Values of maximum shift of a host atom and defect formation energy for tin interstitials

Here 8 tin interstitials are listed with maximum shift of a host atom and defect formation energy. These values were calculated in MACE with MACE-MPA-0.

| crystal | crystal structure | defect | max. shift of a host atom (Å) | defect formation energy (eV) |
|---|---|---|---|---|
| SiGe2Sn | P-4m2 | Sn interstitial, cell of 33 atoms | 1.639 | 2.47 |
| SrSn2As2 | R-3m | Sn interstitial, +1.6% biaxial strain in the (0001) plane, cell of 36 atoms | 1.736 | 2.12 |
| Si3Sn | C2 | Sn interstitial, cell of 33 atoms | 3.318 | 0.69 |
| Ge3Sn | P6_3mc | Sn interstitial, cell of 33 atoms | 2.685 | 2.10 |
| Si4SnC5 | R3m | Sn interstitial, cell of 31 atoms | 1.441 | 8.70 |
| Sn | diamond | Sn interstitial, cell of 33 atoms | 1.760 | 1.85 |
| Ba2TiSnO6 | Fm-3m | Sn interstitial, cell of 31 atoms | 1.028 | 8.28 |
| Si2Ge3Sn | Cm | Sn interstitial, cell of 37 atoms | 2.582 | 2.56 |

The maximum shift of a host atom ranges from 1.028 Å for the Sn interstitial in Ba2TiSnO6 to 3.318 Å for the Sn interstitial in Si3Sn. Crystals with a higher defect formation energy mostly have a smaller maximum shift of a host atom. The rule has exceptions. Compare the Sn interstitial in Si2Ge3Sn with the Sn interstitial in SrSn2As2. The defect formation energy of the Sn interstitial in Si2Ge3Sn is higher: 2.56 eV against 2.12 eV. The maximum shift of a host atom of the Sn interstitial in Si2Ge3Sn is larger: 2.582 Å against 1.736 Å. The defects are neutral. Their energies refer to atoms exchanged with the pure elements.